# Surface energy, mean nearest-neighbour distance and density of states near the Fermi level in films that contain ruthenium

This entry lists 6 films that contain ruthenium together with their surface energy, mean nearest-neighbour distance and density of states near the Fermi level, which I obtained from r2SCAN+rVV10 calculations in the unnamed code.

| crystal | crystal structure | film | surface energy (J/m²) | mean nearest-neighbour distance (Å) | DOS within 0.2 eV of the Fermi level (states/eV per atom) |
|---|---|---|---|---|---|
| PdRu3(111) | Cu3Au type | 8.7 Å | 2.65 | 2.5890 | 1.471 |
| ThRu2Ge2(100) | I4/mmm | 8.5 Å | 2.21 | 2.5471 | 0.647 |
| ZrRuP(001) | Pnma | 7.3 Å | 2.73 | 2.4756 | 0.797 |
| Al6CoNi3Ru2(010) | Cmmm | 18.7 Å | 2.26 | 2.4570 | 0.385 |
| NiRuSi4(101) | P4/mmm | 6.4 Å | 1.42 | 2.3003 | 0.369 |
| RuWN(100) | P4/nmm | 7.0 Å | 3.22 | 2.1791 | 0.613 |

As a rule, a larger mean nearest-neighbour distance goes with a higher density of states near the Fermi level in this table. ThRu2Ge2(100) does not fit this: its mean nearest-neighbour distance is larger than that of ZrRuP(001) (2.5471 Å against 2.4756 Å), yet its density of states near the Fermi level is lower (0.647 states/eV per atom against 0.797 states/eV per atom). PdRu3(111) has the highest density of states near the Fermi level in the table, 1.471 states/eV per atom, and NiRuSi4(101) the lowest, 0.369 states/eV per atom.